### Crystals of space group Pm: density, volume per atom, minimum direct gap and formation energy

The density, volume per atom, minimum direct gap and formation energy given here for 10 crystals of space group Pm are computed values. They come from PBE calculations carried out with CP2K 2026.2.

```
crystal     density (g/cm³)  volume per atom (Å³)  minimum direct gap (eV)  formation energy (eV/atom)
AlGaSb2N4             5.410                  15.2                    0.659                      -0.018
AlIn3As2P2            4.552                  26.6                    0.158                      -0.298
Pb2TeSe               7.752                  33.3                    0.484                      -0.481
ZrZnAl2N4             4.494                  12.3                    2.438                      -1.092
Hf3Si3N8              6.492                  13.4                    2.186                      -1.233
Zr3HfSe8              6.271                  23.9                    0.719                      -1.302
Hf5GeN8               8.307                  15.4                    1.333                      -1.336
TaNbBi2O8             7.689                  14.8                    2.579                      -1.913
TiSi2SnO8             4.925                   9.9                    1.530                      -2.280
HfSi2SnO8             6.455                  10.3                    2.117                      -2.384
```

The volume per atom generally decreases with increasing minimum direct gap. This holds for most, though not necessarily all, of the crystals. The trend does not hold for TaNbBi2O8 and TiSi2SnO8. TaNbBi2O8 has a larger minimum direct gap than TiSi2SnO8 (2.579 eV and 1.530 eV). Its volume per atom of 14.8 Å³ is still larger than the 9.9 Å³ of TiSi2SnO8.